# Results for selenium-doped crystals: change in volume per atom, maximum gap near the Fermi level and distance to the site's neighbours

The table below gives the change in volume per atom, maximum gap near the Fermi level and distance to the site's neighbours of 11 selenium-doped crystals, as calculated with r2SCAN in VASP.

```
crystal,crystal structure,defect,change in volume (%),max. gap near the Fermi level (eV),mean distance to neighbours (Å)
SiO2,P6_322,"Se-doped, cell of 36 atoms",0.1,3.74,1.8990
AlP,wurtzite,"Se-doped, cell of 36 atoms",0.5,2.32,2.5197
CdS2,Pa-3,"Se-doped, cell of 24 atoms",1.0,1.50,2.2173
AlCuO2,P6_3/mmc,"Se-doped, cell of 32 atoms",4.4,1.49,2.4035
GaAlAs2,Cm,"Se-doped, cell of 32 atoms",0.9,1.47,2.5555
Ag3PS4,Pmn2_1,"Se-doped, cell of 32 atoms",0.1,1.47,2.2106
Al4SbAs3,P-43m,"Se-doped, cell of 32 atoms",-1.8,1.09,2.5641
MgZn5Te3S3,P3m1,"Se-doped, cell of 36 atoms",0.7,0.97,2.5204
InP,zinc blende,"Se-doped, cell of 32 atoms",0.6,0.82,2.6114
In3AsP2,Pmm2,"Se-doped, cell of 24 atoms",2.5,0.47,2.7400
In4As3P,R3m,"Se-doped, cell of 32 atoms",1.3,0.20,2.7503
```

- The maximum gap near the Fermi level is largest for Se-doped SiO2 (3.74 eV) and smallest for Se-doped In4As3P (0.20 eV).
- A tendency can be seen for the distance to the site's neighbours to be smaller where the maximum gap near the Fermi level is larger.
- Against this tendency, Se-doped AlP has a larger maximum gap near the Fermi level than Se-doped Ag3PS4 (2.32 eV against 1.47 eV) and still a larger distance to the site's neighbours (2.5197 Å against 2.2106 Å).
- For the 3 crystals that contain indium, the mean maximum gap near the Fermi level is 0.50 eV. For the remaining ones, it is 1.76 eV.